**Change in volume per atom, maximum gap near the Fermi level and distance to the site's neighbours in point defects in crystals that contain bismuth**

This table covers 15 point defects in crystals that contain bismuth. Its columns hold the change in volume per atom, maximum gap near the Fermi level and distance to the site's neighbours, which we obtain from r2SCAN calculations in VASP.

```
crystal	crystal structure	defect	change in volume (%)	max. gap near the Fermi level (eV)	mean distance to neighbours (Å)
Bi2SeO2	I4/mmm	Pd-doped, cell of 25 atoms	4.009	1.2	2.5281
InAg2BiS4	Pmn2_1	12.5% Cl	2.416	1.0	2.8585
CuBiSeO	P4/nmm	Pt-doped, cell of 32 atoms	2.725	0.2	2.8350
Sc2Ni2BiSb	R3m	Cu-doped, cell of 24 atoms	0.733	0.2	2.7039
ScBiO3	R3c	Zr-doped, cell of 30 atoms	1.256	3.4	2.1134
Li2Mg2BiAs	P-4m2	In-doped, cell of 24 atoms	2.100	0.3	3.1088
BiVO4	I4_1/amd	Ti-doped, cell of 36 atoms	-0.447	2.5	1.8200
SrBi2O6	P-31m	S-doped, cell of 27 atoms	3.235	1.1	2.5219
LiBiO3	R3c	Hf-doped, cell of 40 atoms	-0.317	1.2	2.0772
AlBiO3	R3c	Pb-doped, cell of 40 atoms	6.691	1.4	2.2565
Al4Bi2O9	Pbam	Pb-doped, cell of 30 atoms	-0.118	3.0	2.2702
ScAl2BiO6	R3	Cd-doped, cell of 40 atoms	-1.214	3.9	2.3747
K3Bi	P6_3/mmc	Te-doped, cell of 24 atoms	1.043	0.2	3.8893
TlBiSeS	R3m	Pt-doped, cell of 28 atoms	-1.750	0.6	2.8032
Cs2AgBiBr6	Fm-3m	I-doped, cell of 30 atoms	1.363	1.5	2.9458
```

On the whole, the crystals with the larger maximum gap near the Fermi level have the smaller distance to the site's neighbours. The tendency fails for Cd-doped ScAl2BiO6 against Hf-doped LiBiO3: the maximum gap near the Fermi level of Cd-doped ScAl2BiO6 is larger (3.9 eV versus 1.2 eV), and still its distance to the site's neighbours is larger (2.3747 Å versus 2.0772 Å). If we take the 3 crystals that contain aluminium, their maximum gap near the Fermi level averages 2.8 eV. The rest average 1.1 eV.